Calculated surface energy and mean nearest-neighbour distance of films that contain silicon

The table lists surface energy and mean nearest-neighbour distance for 17 films that contain silicon. All values were calculated with MACE-MPA-0 in MACE 0.3.16.

```
crystal,crystal structure,film,surface energy (J/m²),mean nearest-neighbour distance (Å)
BaSi(001),Cmcm,6.1 Å,0.5,2.8534
Pt2SiGe(010),Pmc2_1,12.0 Å,1.5,2.4019
LaMnSi(100),P4/nmm,10.0 Å,1.0,2.5096
ZnAg2SiSe4(100),I-4,15.0 Å,0.4,2.3887
PtSi(100),Pnma,13.9 Å,1.5,2.4127
TaNbSi(11-20),P3m1,5.0 Å,1.8,2.5359
HfCoNiSi2(010),C2/m,3.7 Å,2.2,2.3224
CaAlSi(11-20),P-6m2,16.8 Å,1.0,2.6858
VSi2(0001),P6_422,12.6 Å,1.9,2.4726
LaFeSi(101),P4/nmm,10.5 Å,1.1,2.4725
Zr3VRu3Si2(10-10),P-62m,17.2 Å,2.4,2.5940
Si2GeSnC2(100),I-4m2,6.9 Å,1.1,2.0072
CaZrCo4Si4(010),C2/m,5.7 Å,2.0,2.3578
CoCuSi2(010),Pmn2_1,5.2 Å,1.6,2.2968
ScCoSi(010),Pnma,7.9 Å,2.0,2.3874
TiSi2(001),Fddd,10.7 Å,1.8,2.5367
CoPtSi2(001),P2_1,4.8 Å,0.8,2.3692
```

The surface energy and the mean nearest-neighbour distance vary independently of each other in this set, as far as can be seen. The highest surface energy is found for Zr3VRu3Si2(10-10) (2.4 J/m²), the lowest for ZnAg2SiSe4(100) (0.4 J/m²).